I ran PBE calculations in SIESTA for 7 films that contain carbon, and the table below gives the electron affinity, band gap and ionisation energy that came out of them. I should add that the structures used here had already been relaxed with PBEsol.

```
crystal        crystal structure             film  electron affinity (eV)  band gap (eV)  ionisation energy (eV)
SiCO4(110)                C222_1            4.4 Å                   2.174            6.3                    8.50
BaCSNCl(010)              P2_1/m            4.6 Å                   2.075            4.3                    6.41
CsCNO(100)                  Pnma           11.7 Å                   0.925            4.7                    5.66
Si3Ge2C(100)               I-4m2  3.7 Å, H-capped                   3.240            1.1                    4.38
BaP2C(10-10)                R-3m            7.5 Å                   3.057            1.1                    4.17
Si5C(100)                  I-4m2  5.4 Å, H-capped                   3.831            0.3                    4.15
TiSiC2(11-20)                R3m            9.5 Å                   3.171            0.8                    3.93
```

The largest electron affinity belongs to Si5C(100) and the smallest electron affinity belongs to CsCNO(100), with values of 3.831 eV and 0.925 eV. The electron affinity and the band gap broadly run against each other here, so that a larger electron affinity usually comes with a smaller band gap. An example that does not follow the pattern is SiCO4(110), whose electron affinity of 2.174 eV exceeds the 2.075 eV of BaCSNCl(010), while the band gap of SiCO4(110) (6.3 eV) is larger than that of BaCSNCl(010) (4.3 eV). The 4 crystals that contain silicon have a mean electron affinity of 3.104 eV, while the others average 2.019 eV.